Crystals that contain selenium compared by c-axis lattice thermal conductivity at 300 K, volume per atom and formation energy

Using UPET and PET-OMat-S+D3(BJ), the c-axis lattice thermal conductivity at 300 K, volume per atom and formation energy were calculated for 10 crystals that contain selenium, as listed in the table below.

```
crystal	structure	c-axis lattice thermal conductivity at 300 K (W/(m K))	volume per atom (Å³)	formation energy (eV/atom)
WSe2	P6_3/mmc	3	19.995	-0.556
WSe2	P6_3mc	1	20.000	-0.553
MgZn3SeS3	R3m	15	20.924	-0.957
Zn2BeTeSe2	P3m1	14	22.345	-0.560
Zn2CdSe3	P3m1	4	24.588	-0.600
MgZn2TeSe2	P3m1	5	25.689	-0.660
MgSe	wurtzite	18	25.868	-1.228
MgZn2Te2Se	I-4m2	5	27.749	-0.582
Mg2TeSe	I-42d	7	29.210	-1.008
Cd3TeSe2	I-4m2	3	30.621	-0.476
```

As a rule, the c-axis lattice thermal conductivity at 300 K goes down as the formation energy goes up, though not in every case. Zn2BeTeSe2 does not fit this tendency. Its formation energy is higher than that of MgZn2TeSe2 (-0.560 eV/atom against -0.660 eV/atom), yet its c-axis lattice thermal conductivity at 300 K is higher (14 W/(m K) against 5 W/(m K)).